**The density and mean nearest-neighbour distance of crystals of space group Cmmm**

Using the unnamed code with HISS, the density and mean nearest-neighbour distance were calculated for 9 crystals of space group Cmmm, and the results are gathered in the table. Unlike the other columns, the mean atomic mass comes from the formula alone rather than from the calculations.

```
crystal  density (g/cm³)  mean atomic mass (u)  mean nearest-neighbour distance (Å)
Ta2S5                5.0                  74.6                                2.369
BaCo2O3              5.8                  50.5                                1.993
Hf4C3O              13.0                  95.7                                2.275
Ta2O5                7.7                  63.1                                1.924
AlWS4                5.0                  56.5                                2.331
Ti4C3O               5.2                  30.4                                2.112
Al7Ag                3.8                  37.1                                2.815
Al7Cu                3.4                  31.6                                2.774
Ta2Se5               6.3                 108.1                                2.485
```

- At one end of the range sits Al7Ag, with a mean nearest-neighbour distance of 2.815 Å. At the other end is Ta2O5, with 1.924 Å.
- The mean nearest-neighbour distance and the density tend to run counter to each other, with a larger mean nearest-neighbour distance generally accompanied by a lower density.
- Still, there are departures from the trend, such as Hf4C3O and BaCo2O3. Here Hf4C3O has the larger mean nearest-neighbour distance, at 2.275 Å against 1.993 Å, while its density is higher, at 13.0 g/cm³ against 5.8 g/cm³.
- Likewise, the mean nearest-neighbour distance of Ta2Se5 (2.485 Å) is larger than that of AlWS4 (2.331 Å), even though the density of Ta2Se5 is higher: 6.3 g/cm³ against 5.0 g/cm³.